### Table of mean nearest-neighbour distance and density for crystals that contain indium

This page collects 8 crystals that contain indium together with their mean nearest-neighbour distance and density, which we calculated with r2SCAN+SOC using the unnamed plane-wave code.

```
crystal           mean nearest-neighbour distance (Å)  density (g/cm³)
Ga3InBSb5 (R3m)                                 2.566              5.6
InGeB (P6_3/mmc)                                2.459              5.9
In2CuAgS4 (I-4)                                 2.387              4.8
Ga3InBBi5 (R3m)                                 2.673              7.3
InRuPb (Imma)                                   2.798             10.4
GaInBiAs (R3m)                                  2.582              6.4
InAs (rock salt)                                2.841              6.9
Ga3InBAs5 (R3m)                                 2.364              5.3
```

- InRuPb shows the highest density in this set, 10.4 g/cm³, and In2CuAgS4 the lowest, 4.8 g/cm³.
- The density and the mean nearest-neighbour distance broadly move together here, with a higher density typically paired with a larger mean nearest-neighbour distance.
- One exception to this is InGeB, which has a higher density than Ga3InBSb5 (5.9 g/cm³ against 5.6 g/cm³), yet its mean nearest-neighbour distance of 2.459 Å is smaller than the 2.566 Å of Ga3InBSb5.